## The density of states near the Fermi level and mean nearest-neighbour distance of crystals that contain tellurium from calculation

For 17 crystals that contain tellurium, the density of states near the Fermi level and mean nearest-neighbour distance given below were calculated with PBEsol in VASP 6.6.1.

```
crystal             DOS within 0.2 eV of the Fermi level (states/eV per atom)  mean nearest-neighbour distance (Å)
ScTaGe2Te2 (P4mm)                                                         0.3                               2.8071
NbTe2 (CdI2 type)                                                         0.7                               2.7824
Ba2CuTe3 (P-6)                                                            0.9                               2.7781
CdAu2GeTe4 (I-42m)                                                        0.1                               2.6890
LiFeAgTe2 (C2/m)                                                          0.9                               2.6769
GaAgTeSe (Pm)                                                             0.4                               2.6531
Pt3Te4 (R-3m)                                                             0.3                               2.6380
RhTe2 (CdI2 type)                                                         0.5                               2.6351
TlCuTe2 (I-42d)                                                           0.1                               2.6342
LaTaTe2O2 (R-3m)                                                          0.6                               2.5762
Li2AlPTe (P4/mmm)                                                         0.2                               2.5270
GaAuTeSe (R3m)                                                            0.2                               2.4999
CoCuTeSe (R3m)                                                            0.7                               2.4776
Ni6SiTe2 (I4mm)                                                           0.6                               2.4473
CdNiTeSe (R3m)                                                            1.0                               2.4285
HfTeO (P3m1)                                                              0.3                               2.3676
TeO2 (rutile)                                                             0.1                               2.1561
```

At the top of the mean nearest-neighbour distance scale stands ScTaGe2Te2 with 2.8071 Å, at the bottom TeO2 with 2.1561 Å. Across the table, the density of states near the Fermi level varies without evident dependence on the mean nearest-neighbour distance.